Using GPAW at the LDA level, the work function and surface energy were worked out for 12 films that contain cobalt, as the table shows.

| crystal | crystal structure | film | work function (eV) | surface energy (J/m²) |
|---|---|---|---|---|
| LuCoTeSe(11-20) | P3m1 | 3.7 Å | 4.6 | 0.7 |
| CoAg(11-20) | WC type | 5.3 Å | 4.7 | 1.5 |
| CoPdO2(11-20) | R-3m | 4.2 Å | 5.0 | 2.0 |
| Al5Co2(001) | C2/m | 5.9 Å | 4.4 | 1.7 |
| Co2NiSi6(10-10) | P-3m1 | 9.7 Å | 5.2 | 2.3 |
| CoOsSb4(110) | P2/m | 8.5 Å | 4.8 | 1.2 |
| Co2NiGe2(11-20) | P3m1 | 5.7 Å | 5.1 | 1.9 |
| CoNiSi4(11-20) | R-3m | 3.7 Å | 4.9 | 1.8 |
| CoB(001) | Pnma | 3.9 Å | 5.5 | 3.7 |
| AlCo(110) | CsCl type | 11.9 Å | 5.1 | 2.5 |
| Co2Pd(11-20) | CdI2 type | 3.8 Å | 5.0 | 2.6 |
| Ga2CoRu(110) | P4/mmm | 4.1 Å | 5.0 | 2.1 |

The work function ranged from 4.4 eV for Al5Co2(001) to 5.5 eV for CoB(001). Crystals with a larger work function mostly had a higher surface energy as well. One exception was Co2NiGe2(11-20) compared with Co2Pd(11-20). Its work function was larger, at 5.1 eV versus 5.0 eV, but its surface energy, at 1.9 J/m², was lower than the 2.6 J/m² of Co2Pd(11-20).